**Formation energy, mean nearest-neighbour distance and density of crystals that contain silver**

r2SCAN+rVV10 calculations in VASP supply the formation energy, mean nearest-neighbour distance and density for the 18 crystals that contain silver of this table.

| crystal | formation energy (eV/atom) | mean nearest-neighbour distance (Å) | density (g/cm³) |
|---|---|---|---|
| CuAgSi4N6 (P-6m2) | -0.677 | 1.7403 | 4.76 |
| AgB (P6_3/mmc) | 0.449 | 2.0359 | 7.73 |
| NaTa2AgO6 (Amm2) | -2.610 | 2.1314 | 7.95 |
| CaAg2H2Cl2 (P4/mmm) | -0.462 | 2.3251 | 3.78 |
| ZnCuAgSiSe4 (I-4) | -0.433 | 2.3733 | 5.40 |
| AgAuS2 (C2/m) | -0.162 | 2.3928 | 7.62 |
| CuAgHgSiSe4 (I-4) | -0.314 | 2.3994 | 6.25 |
| NbAg3P2Cl2 (Fmm2) | -0.260 | 2.4163 | 5.48 |
| AlAgSb2Se5 (P3m1) | -0.379 | 2.7150 | 6.04 |
| AgPt2IrMo4 (Pmm2) | -0.106 | 2.7348 | 14.69 |
| AlCuAg2 (I-4m2) | -0.023 | 2.7405 | 8.50 |
| CaAgP (P-62m) | -0.871 | 2.7491 | 5.03 |
| CaAgAs (P-62m) | -0.899 | 2.8228 | 5.83 |
| Ag3Ru (Cu3Au type) | 0.595 | 2.8371 | 10.92 |
| NbAg (CsCl type) | 0.560 | 2.8416 | 9.44 |
| LiAg2Sn (Heusler) | -0.207 | 2.8495 | 7.96 |
| AlAgSb2Te5 (P3m1) | -0.182 | 2.9242 | 6.50 |
| TlAgTe2 (I-4m2) | -0.042 | 2.9754 | 8.05 |

Of the crystals listed, AgPt2IrMo4 has the highest density, at 14.69 g/cm³, and CaAg2H2Cl2 the lowest, at 3.78 g/cm³. A higher formation energy mostly goes with a higher density. One exception is NbAg3P2Cl2. It has a higher formation energy than NaTa2AgO6, -0.260 eV/atom against -2.610 eV/atom, but a lower density, 5.48 g/cm³ against 7.95 g/cm³. Averaged over the 3 crystals that contain calcium, the density is 4.88 g/cm³, against 7.82 g/cm³ for the rest.